Films that contain tantalum: calculated minimum direct gap, electron affinity, ionisation energy and mean nearest-neighbour distance

The table below lists the minimum direct gap, electron affinity, ionisation energy and mean nearest-neighbour distance of 8 films that contain tantalum, all calculated with PBE in SIESTA 5.4.2.

<table>
<tr><th>crystal</th><th>crystal structure</th><th>film</th><th>minimum direct gap (eV)</th><th>electron affinity (eV)</th><th>ionisation energy (eV)</th><th>mean nearest-neighbour distance (Å)</th></tr>
<tr><td>BaTa2O6(100)</td><td>Pbam</td><td>6.1 Å</td><td>3.373</td><td>2.65</td><td>5.337</td><td>2.00</td></tr>
<tr><td>TaAlO4(001)</td><td>C2/m</td><td>12.4 Å</td><td>3.929</td><td>3.01</td><td>6.811</td><td>1.88</td></tr>
<tr><td>Ba2LaTaO6(010)</td><td>C2/m</td><td>12.1 Å</td><td>2.718</td><td>1.81</td><td>4.523</td><td>2.18</td></tr>
<tr><td>Ta2ZnO6(001)</td><td>C2</td><td>11.7 Å</td><td>3.898</td><td>1.93</td><td>5.831</td><td>1.88</td></tr>
<tr><td>TaInO4(001)</td><td>–</td><td>8 Å, O at the surface</td><td>2.306</td><td>4.22</td><td>6.528</td><td>1.95</td></tr>
<tr><td>LiTaO3(11-20)</td><td>R3c</td><td>10.3 Å</td><td>3.381</td><td>3.37</td><td>6.747</td><td>1.91</td></tr>
<tr><td>Ta2O5(010)</td><td>Cmmm</td><td>19.4 Å</td><td>1.875</td><td>4.44</td><td>5.328</td><td>1.94</td></tr>
<tr><td>Ta3In3Se4O8(001)</td><td>–</td><td>8 Å, Se at the surface</td><td>0.833</td><td>5.57</td><td>5.962</td><td>2.11</td></tr>
</table>

The minimum direct gap and the mean nearest-neighbour distance mostly ran in opposite directions: crystals with a larger minimum direct gap generally showed a smaller mean nearest-neighbour distance. Against this tendency, BaTa2O6(100) had a larger minimum direct gap than Ta2O5(010) (3.373 eV against 1.875 eV) but a mean nearest-neighbour distance that was larger (2.00 Å against 1.94 Å).